Values of minimum direct gaps were calculated for 7 crystals with the fluorite structure using GLLB-SC in GPAW 26.7.0 and are tabulated here. Before the present calculations, each structure was relaxed with r2SCAN. Unlike the other columns, the mean atomic mass follows from the formula alone.

| crystal | mean atomic mass (u) | minimum direct gap (eV) |
|---|---|---|
| HgF2 | 79.53 | 3.1 |
| SrI2 | 113.81 | 5.6 |
| ZrO2 | 41.07 | 6.5 |
| CdF2 | 50.14 | 6.6 |
| BaCl2 | 69.41 | 9.8 |
| SrF2 | 41.87 | 12.9 |
| CaF2 | 26.02 | 13.2 |

The mean atomic mass mostly decreases as the minimum direct gap increases, with some exceptions. Compare BaCl2 and ZrO2: the minimum direct gap is 9.8 eV for BaCl2 and 6.5 eV for ZrO2, so BaCl2 has the larger minimum direct gap. Its mean atomic mass is nevertheless higher, at 69.41 u against 41.07 u. Of the crystals in the table, CaF2 has the largest minimum direct gap, at 13.2 eV, and HgF2 has the smallest minimum direct gap, at 3.1 eV.